For 7 single layers I calculated the ionisation energy and band gap with r2SCAN+D3(BJ), using GPAW, and collected the results in the table below. The crystal structures were relaxed beforehand with r2SCAN, not with the method used for these values.

| crystal | ionisation energy (eV) | band gap (eV) |
|---|---|---|
| MgO | 5.192 | 3.544 |
| InSe | 6.218 | 1.939 |
| InTe | 5.658 | 1.870 |
| Bi2Sb2TeSe5 | 5.780 | 0.872 |
| Al3Se2S | 6.128 | 2.303 |
| BiSbTe2Se | 5.498 | 0.885 |
| InS | 6.617 | 2.205 |

If you compare the ionisation energy column with the band gap column, there is no clear pattern between them in this set. The highest ionisation energy in the table belongs to InS (6.617 eV). The lowest belongs to MgO (5.192 eV).